The density and volume per atom given here for 9 crystals of space group Amm2 were obtained by calculation, using r2SCAN+D3(BJ) as implemented in the unnamed code. The mean atomic mass needs no calculation. It is given by the formula of each crystal.

```
crystal     mean atomic mass (u)  density (g/cm³)  volume per atom (Å³)
Hf2TiTaN2                    102           12.198                 13.93
Al2In2As3P                    67            4.571                 24.49
Zn3CdS4                       55            4.186                 21.66
Zn3CdO4                       47            5.833                 13.26
Ga2PN                         46            4.251                 18.01
MoSnO5                        42            5.057                 13.82
B2SbN                         39            3.851                 16.96
B2AsN                         28            3.374                 13.60
Al2PN                         25            2.471                 16.62
```

Hf2TiTaN2 has the highest density in this set, 12.198 g/cm³, while Al2PN has the lowest, 2.471 g/cm³. The mean atomic mass and the density tend to go together in this table: a higher mean atomic mass usually comes with a higher density. Compare Zn3CdS4 with MoSnO5. Although Zn3CdS4 has the higher mean atomic mass (55 u, against 42 u for MoSnO5), its density of 4.186 g/cm³ is lower than the 5.057 g/cm³ of MoSnO5. Compared with MoSnO5, the crystal Zn3CdS4 has heavier atoms but still a lower density. The larger volume per atom explains this: 21.66 Å³ for Zn3CdS4 and 13.82 Å³ for MoSnO5.